The table below lists the surface energy and mean nearest-neighbour distance of 13 films with (11-20) faces, all calculated with optB88-vdW in CP2K.

```
crystal	crystal structure	film	surface energy (J/m²)	mean nearest-neighbour distance (Å)
Li2ClF(11-20)	P3m1	10.7 Å	0.1	1.9692
CdTe(11-20)	wurtzite	9.2 Å	0.3	2.8373
AlGaAsN(11-20)	P3m1	7.1 Å	0.3	2.0124
AlInSbN(11-20)	P3m1	7.8 Å	0.3	2.1210
SnPbSe2(11-20)	R-3m	4.3 Å	0.3	2.8290
ZnCdTeSe(11-20)	R3m	4.3 Å	0.3	2.5377
InAlSb2(11-20)	P3m1	4.5 Å	0.4	2.7062
RbLaS2(11-20)	R-3m	8.5 Å	0.8	2.9137
Si2GeC(11-20)	P6_3mc	5.1 Å	0.8	1.9997
ZnSiN2(11-20)	P3m1	6.1 Å	1.2	1.7608
NbS(11-20)	WC type	6.5 Å	1.4	2.4897
NbGe2(11-20)	P6_222	8.2 Å	1.6	2.6602
Hf2CN4(11-20)	P-3m1	5.3 Å	1.6	1.7059
```

No clear connection between the surface energy and the mean nearest-neighbour distance emerges from these data. The mean nearest-neighbour distance spans a range from 1.7059 Å for Hf2CN4(11-20) to 2.9137 Å for RbLaS2(11-20).